### Films that contain palladium: work function, maximum atomic spin moment and surface energy

The table lists work function, maximum atomic spin moment and surface energy for 8 films that contain palladium. All values were calculated with PBEsol in SIESTA 5.4.2.

```
crystal        crystal structure    film  work function (eV)  max. spin moment of an atom (μB)  surface energy (J/m²)
Ni4Pd(001)                  C2/m  10.6 Å               4.243                              0.79                   3.22
Ni3Pd2(100)                 C2/m  11.0 Å               4.814                              0.83                   2.48
Ni2Pd(11-20)               P-3m1   3.9 Å               4.505                              0.91                   2.45
CoPdO2(11-20)               R-3m   4.2 Å               4.411                              1.64                   1.78
CoPd(11-20)              WC type   9.3 Å               4.376                              2.02                   2.31
FeCoPd(110)                 I4mm   3.9 Å               4.592                              3.18                   2.41
FePd3(111)            Cu3Au type   4.4 Å               5.071                              3.41                   1.88
LiMnPd2(110)             Heusler   6.4 Å               4.157                              4.07                   1.58
```

A higher surface energy mostly goes with a smaller maximum atomic spin moment. FeCoPd(110) and CoPdO2(11-20) break the trend. The surface energy is higher for FeCoPd(110) (2.41 J/m²) than for CoPdO2(11-20) (1.78 J/m²). The maximum atomic spin moment is larger for FeCoPd(110) (3.18 μB) than for CoPdO2(11-20) (1.64 μB). Ni2Pd(11-20) and FeCoPd(110) almost match in surface energy (2.45 J/m², 2.41 J/m²). In maximum atomic spin moment they differ clearly (0.91 μB, 3.18 μB).